Maximum atomic spin moment and outward shift of the neighbours of point defects in crystals that contain oxygen

For 8 point defects in crystals that contain oxygen we now have maximum atomic spin moment and outward shift of the neighbours, calculated at the rVV10 level in the unnamed plane-wave code. They are all in the table.

| crystal | crystal structure | defect | max. spin moment of an atom (μB) | mean outward shift of neighbours (Å) |
|---|---|---|---|---|
| CoH2O2 | C2/m | H vacancy, cell of 29 atoms | 2.503 | 0.103 |
| VClO | Pmmn | V vacancy, +1.5% biaxial strain in the (001) plane, cell of 23 atoms | 1.241 | 0.165 |
| CrO3 | Ama2 | O vacancy (site 2 of 3), cell of 31 atoms | 0.678 | 1.132 |
| GeSnO4 | P-3m1 | Sn vacancy, cell of 23 atoms | 0.545 | -0.008 |
| Bi2SeO5 | Aem2 | Bi vacancy (site 2 of 3), cell of 31 atoms | 0.527 | -0.042 |
| Cu2SO4 | Fddd | S-on-Cu antisite, cell of 28 atoms | 0.326 | 0.148 |
| MgO | rock salt | Mg vacancy, cell of 53 atoms | 0.170 | 0.114 |
| MgH2O2 | P-3m1 | Mg vacancy, cell of 44 atoms | 0.081 | 0.281 |

The maximum atomic spin moment runs from 0.081 μB for the Mg vacancy in MgH2O2 up to 2.503 μB for the H vacancy in CoH2O2. There is no obvious pattern linking outward shift of the neighbours to maximum atomic spin moment among these crystals.